The workflow computed maximum gap near the Fermi level and distance to the site's neighbours for 9 antimony-doped crystals. It used r2SCAN as the method and the unnamed code as the program. The results are collected in the following table.

\begin{tabular}{lrrrr}
\hline
crystal & crystal structure & defect & max. gap near the Fermi level (eV) & mean distance to neighbours (Å) \\
\hline
Ta2O5 & C2/c & Sb-doped, cell of 28 atoms & 3.490 & 1.9869 \\
MgZnO2 & C2/m & Sb-doped, cell of 24 atoms & 1.614 & 2.3089 \\
Zn2PN3 & Cmc2\_1 & Sb-doped, cell of 36 atoms & 1.728 & 2.3109 \\
SrCu2SiS4 & I-42m & Sb-doped, cell of 32 atoms & 1.209 & 2.4879 \\
MgZn4Te5 & R3m & Sb-doped, cell of 30 atoms & 1.486 & 2.5966 \\
Cu2HgSiTe4 & I-42m & Sb-doped, cell of 40 atoms & 0.345 & 2.8596 \\
BaYAgTe3 & Cmcm & Sb-doped, cell of 36 atoms & 0.942 & 2.9767 \\
ThS2 & Pnma & Sb-doped, cell of 24 atoms & 0.586 & 3.3229 \\
BaTe & rock salt & Sb-doped, cell of 32 atoms & 1.510 & 3.5473 \\
\hline
\end{tabular}

The data show an inverse tendency. A larger distance to the site's neighbours generally comes with a smaller maximum gap near the Fermi level. The tendency does not hold for every pair. For Sb-doped BaTe, the distance to the site's neighbours is larger than for Sb-doped Cu2HgSiTe4 (3.5473 Å and 2.8596 Å), but the maximum gap near the Fermi level is larger (1.510 eV and 0.345 eV). The largest maximum gap near the Fermi level in the table is that of Sb-doped Ta2O5, 3.490 eV. The smallest is that of Sb-doped Cu2HgSiTe4, 0.345 eV.